# Table: mean nearest-neighbour distance, band gap and lattice parameter b of crystals of space group Pm that contain tin

This table gives calculated values of the mean nearest-neighbour distance, band gap and lattice parameter b for 14 crystals of space group Pm that contain tin. All calculations were carried out with r2SCAN+rVV10 in the unnamed code.

| crystal | mean nearest-neighbour distance (Å) | band gap (eV) | b (Å) |
|---|---|---|---|
| Ge2Sn2Se3S | 2.581 | 1.02 | 3.916 |
| ZnGeSn2O4 | 2.027 | 0.49 | 3.876 |
| ZnSnS2 | 2.346 | 0.00 | 3.849 |
| Co3Mo3Si2Sn2 | 2.363 | 0.00 | 3.579 |
| MoSnSeS3 | 2.467 | 0.00 | 3.395 |
| GeSnTeSe | 2.702 | 0.58 | 4.106 |
| Ge3SnTe2Se2 | 2.675 | 0.61 | 4.039 |
| Co3Mo3Si2GeSn | 2.333 | 0.00 | 3.496 |
| ZrSiGe4Sn2 | 2.538 | 0.00 | 4.173 |
| HfGeSn2O8 | 1.974 | 2.36 | 3.904 |
| SiGe4Sn2Pb | 2.541 | 0.00 | 4.234 |
| CdSn5S6 | 2.618 | 0.72 | 3.999 |
| Ge2SnPbSe4 | 2.634 | 0.95 | 4.005 |
| Sn4Te2SeS | 2.749 | 0.60 | 4.217 |

At the top of the range for lattice parameter b is SiGe4Sn2Pb, with 4.234 Å. At the bottom is MoSnSeS3, with 3.395 Å. The lattice parameter b and the mean nearest-neighbour distance broadly move together. A crystal with a larger lattice parameter b will usually have a larger mean nearest-neighbour distance, though not always. The trend does not hold everywhere. Compare HfGeSn2O8 and MoSnSeS3, with a lattice parameter b of 3.904 Å and 3.395 Å respectively. Although HfGeSn2O8 has the larger lattice parameter b, its mean nearest-neighbour distance of 1.974 Å is smaller than the 2.467 Å found for MoSnSeS3. The mean lattice parameter b is 3.490 Å among the 3 crystals that contain molybdenum and 4.029 Å among the remainder. Ge2Sn2Se3S and HfGeSn2O8 have nearly the same lattice parameter b (3.916 Å and 3.904 Å), but clearly different values of mean nearest-neighbour distance: 2.581 Å and 1.974 Å.